# Band gaps across crystals that contain antimony

ABINIT 10.8.3 calculations at the G0W0@LDA level gave the band gaps of the 13 crystals that contain antimony listed here. Before these calculations, each structure was relaxed with PBEsol. Unlike the other columns, the mean atomic mass follows directly from the formula.

| crystal | mean atomic mass (u) | band gap (eV) |
|---|---|---|
| Mg3SbP (P3m1) | 45 | 1.1 |
| Al3SbP2 (P3m1) | 44 | 0.7 |
| InAlSb2 (P3m1) | 96 | 0.9 |
| Rb3Sb (Fm-3m) | 95 | 1.1 |
| NaMgSb (P4/nmm) | 56 | 1.6 |
| B2SbAs (P-4m2) | 55 | 1.4 |
| CaMg2Sb2 (P-3m1) | 66 | 1.4 |
| Al2InSb3 (P3m1) | 89 | 1.0 |
| Al2GaSb2As (Cm) | 74 | 1.3 |
| Al2SbAs (P3m1) | 63 | 0.7 |
| Li2CuSb (F-43m) | 50 | 0.8 |
| Al3Sb2As (P3m1) | 67 | 0.8 |
| KMgSb (P4/nmm) | 62 | 2.1 |

Across these entries, band gap and mean atomic mass vary without a clear connection. Mean band gap: 1.6 eV for the 4 crystals that contain magnesium, 1.0 eV for the rest.